Below are 10 crystals of three elements with their band gaps. The values come from r2SCAN+D3(BJ) calculations in GPAW. Structural relaxation had been carried out beforehand with r2SCAN. Unlike the other columns, the mean atomic mass comes directly from the formula.

\begin{tabular}{lrrr}
\hline
crystal & structure & mean atomic mass (u) & band gap (eV) \\
\hline
Zn3SeS2 & P6\_3mc & 56.5 & 2.2 \\
Al3GaP4 & Cc & 34.3 & 1.9 \\
GaAl3As4 & Amm2 & 56.3 & 1.6 \\
LiAsSe2 & Cc & 60.0 & 0.9 \\
Ga3InAs4 & Amm2 & 78.0 & 0.4 \\
LiAsSe2 & P4/mmm & 60.0 & 0.0 \\
LaCu2Si2 & I4/mmm & 64.4 & 0.0 \\
GePb6C5 & P31m & 114.7 & 0.0 \\
InCuSe2 & P-4m2 & 84.1 & 0.0 \\
CuAg3Au8 & C222 & 163.6 & 0.0 \\
\hline
\end{tabular}

On the whole, the mean atomic mass is lower where the band gap is larger. The tendency does not hold for Ga3InAs4 and LiAsSe2 (P4/mmm). Although Ga3InAs4 has the larger band gap of the two (0.4 eV, 0.0 eV), its mean atomic mass of 78.0 u is higher than the 60.0 u of LiAsSe2 (P4/mmm). For the 3 crystals that contain copper, the mean band gap is 0.0 eV. The remaining crystals give 1.0 eV.